### Calculated Fermi velocity, degree of spin polarisation near the Fermi level and net spin moment per atom of crystals of four elements

The table below lists the Fermi velocity, degree of spin polarisation near the Fermi level and net spin moment per atom of 7 crystals of four elements, all calculated with LDA in CP2K. We did not relax the structures again here. They come from an earlier relaxation with PBE.

\begin{tabular}{lrrr}
\hline
crystal & mean Fermi velocity (×10⁵ m/s) & degree of spin polarisation (\%) & net moment per atom (μB) \\
\hline
TiMnBiAs (P3m1) & 3.35 & 1 & 0.92 \\
TiMnSbAs (P3m1) & 3.32 & 9 & 0.87 \\
VGaGeC (P3m1) & 2.79 & 34 & 0.13 \\
ZnNiIN (R3m) & 2.64 & 30 & 0.40 \\
VGaSiC (P3m1) & 2.62 & 33 & 0.11 \\
VGaSnC (P3m1) & 2.54 & 13 & 0.06 \\
MnAlNiSi (F-43m) & 2.54 & 30 & 0.05 \\
\hline
\end{tabular}

The Fermi velocity and the net spin moment per atom mostly rise together here, with a few crystals out of step. For VGaGeC and ZnNiIN the rule breaks down. The Fermi velocity is 2.79 ×10⁵ m/s for VGaGeC and 2.64 ×10⁵ m/s for ZnNiIN, while the net spin moment per atom is 0.13 μB for VGaGeC and 0.40 μB for ZnNiIN, so the net spin moment per atom of VGaGeC is smaller. Look at VGaSiC 0.11 μB, VGaGeC 0.13 μB, VGaSnC 0.06 μB. One element moves down its group each time, yet the net spin moment per atom changes direction along the way.